The table lists the mean nearest-neighbour distance, density and minimum direct gap of 9 crystals that contain oxygen, as calculated with revPBE+D3(BJ) in SIESTA 5.4.2.

| crystal | structure | mean nearest-neighbour distance (Å) | density (g/cm³) | minimum direct gap (eV) |
|---|---|---|---|---|
| Mg2ZnO3 | P-3m1 | 2.11 | 4.7 | 3.4 |
| MgZnO2 | P-6m2 | 2.02 | 4.4 | 2.2 |
| MgSnO2 | P2_1/m | 2.06 | 4.6 | 2.2 |
| Sn3PbO4 | Pmm2 | 2.27 | 7.1 | 1.7 |
| ZnPb3O4 | P4mm | 2.25 | 8.6 | 1.7 |
| Na2CO3 | C2/m | 1.68 | 2.6 | 4.5 |
| Cs2O | R-3m | 2.86 | 4.6 | 1.7 |
| Mg3ZnO4 | P4/mmm | 2.11 | 4.4 | 3.7 |
| BeO | wurtzite | 1.65 | 3.0 | 7.6 |

Crystals with a higher density tend to have a smaller minimum direct gap. An exception is formed by Mg2ZnO3 and MgZnO2: the density of Mg2ZnO3 (4.7 g/cm³) is higher than that of MgZnO2 (4.4 g/cm³), yet its minimum direct gap (3.4 eV) is larger than that of MgZnO2 (2.2 eV).